# Point defects in crystals that contain oxygen: maximum atomic spin moment and maximum gap near the Fermi level

Listed here are 8 point defects in crystals that contain oxygen with their maximum atomic spin moment and maximum gap near the Fermi level, as calculated with PBEsol in VASP.

| crystal | crystal structure | defect | max. spin moment of an atom (μB) | max. gap near the Fermi level (eV) |
|---|---|---|---|---|
| Ba2TiPbO6 | Fm-3m | N-doped, cell of 30 atoms | 0.5 | 0.66 |
| ScInCdO4 | R3m | N-doped, cell of 28 atoms | 0.5 | 0.67 |
| NaAuO2 | Cmcm | Au vacancy, cell of 31 atoms | 0.3 | 0.89 |
| Na3BiO4 | Cmmm | 12.5% N, −0.8% biaxial strain in the (001) plane | 0.5 | 1.39 |
| LaGaS2O | Pbcm | P-doped, cell of 40 atoms | 0.2 | 1.50 |
| ScAlIn2O6 | R3 | 12.5% Zn | 0.1 | 2.61 |
| ZrO2 | P4_2/nmc | 12.5% Ag | 0.3 | 2.90 |
| SiO2 | P6_322 | 8.33% Sb | 0.2 | 3.28 |

The maximum gap near the Fermi level ranges from 0.66 eV for N-doped Ba2TiPbO6 to 3.28 eV for SiO2 with 8.33% Sb. A larger maximum gap near the Fermi level mostly goes with a smaller maximum atomic spin moment in this table. The tendency does not hold for ZrO2 with 12.5% Ag and P-doped LaGaS2O: with 2.90 eV the maximum gap near the Fermi level of ZrO2 with 12.5% Ag is larger than the 1.50 eV of P-doped LaGaS2O, while the maximum atomic spin moment of ZrO2 with 12.5% Ag, 0.3 μB, is larger than that of P-doped LaGaS2O, 0.2 μB.